Calculated values of the formation energy, density and mean nearest-neighbour distance are reported for 12 crystals of space group C2 that contain oxygen. All calculations were performed with VASP 6.6.1 at the PBEsol level.

| crystal | formation energy (eV/atom) | density (g/cm³) | mean nearest-neighbour distance (Å) |
|---|---|---|---|
| LuSc5Ta2O14 | -3.3948 | 6.403 | 2.0203 |
| LuYSc2Ta4O16 | -3.2819 | 8.080 | 1.9551 |
| BaTi2O5 | -3.2078 | 5.144 | 1.9510 |
| YHf2InO7 | -3.0873 | 6.591 | 1.9998 |
| HfSi3O8 | -2.9768 | 3.012 | 1.6469 |
| ZrSi3O8 | -2.9494 | 2.340 | 1.6494 |
| TiSi2O6 | -2.9285 | 2.502 | 1.6468 |
| TiSi3O8 | -2.9115 | 2.087 | 1.6367 |
| LaYGe2O7 | -2.6897 | 5.001 | 1.8533 |
| Ti4GeSnO12 | -2.5314 | 2.987 | 1.7961 |
| Si3SO8 | -2.2837 | 2.462 | 1.6029 |
| MgCd5O6 | -1.2894 | 6.106 | 2.1027 |

Crystals with a higher density tend to show a larger mean nearest-neighbour distance as well. This tendency is not followed by LuYSc2Ta4O16 and MgCd5O6. Although the density of LuYSc2Ta4O16 is higher (8.080 g/cm³ against 6.106 g/cm³), its mean nearest-neighbour distance of 1.9551 Å is smaller than the 2.1027 Å of MgCd5O6. For the 5 crystals that contain silicon, the density averages 2.481 g/cm³, against 5.759 g/cm³ for all other entries. With 8.080 g/cm³, the density of LuYSc2Ta4O16 is the highest in the set. The lowest density, 2.087 g/cm³, is calculated for TiSi3O8. A steady rise in density is observed along the series TiSi3O8 2.087 g/cm³, ZrSi3O8 2.340 g/cm³, HfSi3O8 3.012 g/cm³, in which one element is exchanged for successively heavier members of the same group.